## Calculated elastic constant C11, volume per atom, formation energy and maximum zone-centre phonon frequency without LO shift of crystals of space group P-3m1

Here we look at 9 crystals of space group P-3m1. For each one, the elastic constant C11, volume per atom, formation energy and maximum zone-centre phonon frequency without LO shift were calculated with PET-MAD-S 1.6, using UPET.

| crystal | C11 (GPa) | volume per atom (Å³) | formation energy (eV/atom) | max. phonon at Γ, no LO shift (cm⁻¹) |
|---|---|---|---|---|
| BaSrMg4Sb4 | 72 | 31.37 | -0.9641 | 260 |
| Ge2PbS3 | 105 | 22.22 | -0.3266 | 251 |
| As3Se2S | 108 | 20.50 | 0.2384 | 199 |
| P3Se2S | 122 | 18.01 | 0.4401 | 253 |
| TaMo2 | 287 | 16.42 | -0.1025 | 191 |
| Ti3Ta3Al2C4 | 315 | 12.94 | -0.8286 | 686 |
| Al2W4CN | 335 | 12.81 | -0.0448 | 705 |
| Zr6CN5 | 391 | 12.32 | -1.8459 | 556 |
| TiV2C3 | 444 | 9.34 | -0.7493 | 696 |

The highest elastic constant C11 in this table is that of TiV2C3, 444 GPa, while the lowest is that of BaSrMg4Sb4, 72 GPa. The ranking by volume per atom is the ranking by elastic constant C11 read backwards.